**Crystals of space group Fd-3m that contain antimony and their calculated band gap and lattice parameter a**

This table contains the band gap and lattice parameter a of 6 crystals of space group Fd-3m that contain antimony. All values were obtained from calculations with PBEsol in the unnamed code.

```
crystal   band gap (eV)  a (Å)
Si3Sb4             0.00  11.28
Mn2Sb2O7           0.34   9.95
Ti2Sb2O7           1.93  10.15
Si2Sb2O7           1.95   9.73
Sn2Sb2O7           1.99  10.52
Hf2Sb2O7           2.16  10.54
```

Of the crystals in the table, Hf2Sb2O7 has the largest band gap (2.16 eV) and Si3Sb4 the smallest (0.00 eV). No clear connection between the band gap and the lattice parameter a can be discerned in these data.